For 8 crystals that contain magnesium we list here the formation energy, band gap and mean nearest-neighbour distance, which were obtained from calculations with PBEsol, carried out in Quantum ESPRESSO 7.5. The mean atomic mass is listed alongside the calculated values, although it follows simply from the composition given by the formula. It should be kept in mind that such calculations say nothing about whether every one of these crystals can be made. Some exist only on paper.

| crystal | structure | formation energy (eV/atom) | mean atomic mass (u) | band gap (eV) | mean nearest-neighbour distance (Å) |
|---|---|---|---|---|---|
| MgHg4Se5 | I-4m2 | -0.389 | 122.2 | 0.0 | 2.632 |
| MgGeSe3 | R3c | -0.506 | 66.8 | 0.2 | 2.497 |
| Mg6SeSO4 | P-3m1 | -2.057 | 26.7 | 0.0 | 2.260 |
| Li2Mg2PN | R3m | -0.613 | 17.9 | 0.6 | 2.257 |
| MgBi2O6 | P4_2/mnm | -1.268 | 59.8 | 0.0 | 2.091 |
| MgHgO2 | R-3m | -1.597 | 64.2 | 1.9 | 2.008 |
| Mg3ZnCd2O6 | P1 | -1.894 | 38.3 | 1.3 | 2.001 |
| Mg4H5F3 | Imm2 | -1.443 | 13.3 | 4.2 | 1.952 |

Of the crystals listed, MgHg4Se5 has the largest mean nearest-neighbour distance, 2.632 Å, and Mg4H5F3 the smallest, at 1.952 Å. The mean nearest-neighbour distance broadly moves against the band gap, so that crystals whose band gap is larger tend to have a mean nearest-neighbour distance that is smaller. The tendency does not hold everywhere. Compared with MgBi2O6, MgGeSe3 has the larger band gap (0.2 eV against 0.0 eV) but a mean nearest-neighbour distance that is larger, 2.497 Å against 2.091 Å.